# Results for lanthanum vacancies: maximum shift of a host atom and outward shift of the neighbours

The following table gives calculated values of the maximum shift of a host atom and outward shift of the neighbours for 7 lanthanum vacancies. All calculations were carried out with PBE in VASP.

```
crystal,crystal structure,defect,max. shift of a host atom (Å),mean outward shift of neighbours (Å)
LaSe,rock salt,"La vacancy, cell of 31 atoms",0.020,-0.020
LaLuTe6,–,"La vacancy, sheet, cell of 31 atoms",0.077,-0.028
LaTe3,–,"La vacancy, sheet, cell of 31 atoms",0.101,-0.025
LaScH4,R-3m,"La vacancy, cell of 23 atoms",0.259,0.113
LaAlO3,I4/mcm,"La vacancy, cell of 39 atoms",0.293,0.091
La4Sb3,I-43d,"La vacancy, cell of 27 atoms",0.327,-0.015
La2O3,P6/mmm,"La vacancy, cell of 29 atoms",0.352,0.196
```

Of all the crystals listed, the La vacancy in La2O3 had the largest outward shift of the neighbours and the La vacancy in LaLuTe6 the smallest. Where the maximum shift of a host atom was larger, the outward shift of the neighbours was mostly larger too. An exception was found in the La vacancy in La4Sb3 and the La vacancy in LaScH4. Although the maximum shift of a host atom was larger for the La vacancy in La4Sb3 (0.327 Å) than for the La vacancy in LaScH4 (0.259 Å), the outward shift of the neighbours of the La vacancy in La4Sb3 was smaller: -0.015 Å against 0.113 Å.